Below are the work function, density of states near the Fermi level, mean nearest-neighbour distance and surface energy of 9 films with (110) faces. None of these numbers are measured. They come from PBEsol calculations done in VASP.

| crystal | crystal structure | film | work function (eV) | DOS within 0.2 eV of the Fermi level (states/eV per atom) | mean nearest-neighbour distance (Å) | surface energy (J/m²) |
|---|---|---|---|---|---|---|
| NbSb2(110) | C2/m | 10.0 Å | 4.664 | 0.479 | 2.815 | 1.27 |
| AlPd(110) | CsCl type | 10.8 Å | 4.836 | 0.338 | 2.576 | 1.39 |
| TiTaRu2(110) | P4/mmm | 4.3 Å | 4.403 | 0.796 | 2.544 | 2.48 |
| Al2CuRu(110) | P4/mmm | 8.6 Å | 4.833 | 0.393 | 2.533 | 1.84 |
| Rh(110) | fcc | 4.0 Å | 4.524 | 2.116 | 2.514 | 2.81 |
| MnCoNiPd(110) | Pmm2 | 6.3 Å | 4.858 | 0.955 | 2.442 | 1.95 |
| CoRuSi2(110) | P4/mmm | 4.1 Å | 5.059 | 0.743 | 2.367 | 1.67 |
| Co3Pd2(110) | I4/mmm | 3.7 Å | 4.904 | 1.283 | 2.355 | 2.22 |
| CoNiSe4(110) | P2/m | 5.8 Å | 4.914 | 0.792 | 2.333 | 0.45 |

The density of states near the Fermi level is highest for Rh(110), with 2.116 states/eV per atom, and lowest for AlPd(110), with 0.338 states/eV per atom. The surface energy and the density of states near the Fermi level broadly move together here. A higher surface energy usually means a higher density of states near the Fermi level, though not in every case. Al2CuRu(110) goes against this. Its surface energy is higher than that of CoNiSe4(110) (1.84 J/m² against 0.45 J/m²), yet its density of states near the Fermi level is lower (0.393 states/eV per atom against 0.792 states/eV per atom).